### Crystals that contain manganese, calculated net spin moments per atom

The net spin moments per atom given here for 8 crystals that contain manganese come from r2SCAN calculations in the unnamed code. Mean atomic masses follow from the formulas, not from the calculations.

| crystal | structure | mean atomic mass (u) | net moment per atom (μB) |
|---|---|---|---|
| CaLi2Mn3O8 | R-3m | 24.8 | 0.643 |
| KNaMnCl6 | P312 | 36.6 | 0.333 |
| La2MgMnO6 | R-3 | 45.3 | 0.300 |
| La2TiMnO6 | Fm-3m | 47.7 | 0.495 |
| MnGe | P2_13 | 63.8 | 1.261 |
| MnCdTeSe | Cm | 93.5 | 0.000 |
| MnCdTe2 | P-4m2 | 105.6 | 1.250 |
| Ta2MnCrW2 | C2/m | 139.4 | 0.497 |

- The largest net spin moment per atom belongs to MnGe (1.261 μB), the smallest net spin moment per atom to MnCdTeSe (0.000 μB).
- In this table, the mean atomic mass does not follow the net spin moment per atom in any clear way.
- La2TiMnO6 and Ta2MnCrW2 have nearly the same net spin moment per atom (0.495 μB and 0.497 μB) but clearly different mean atomic mass (47.7 u and 139.4 u).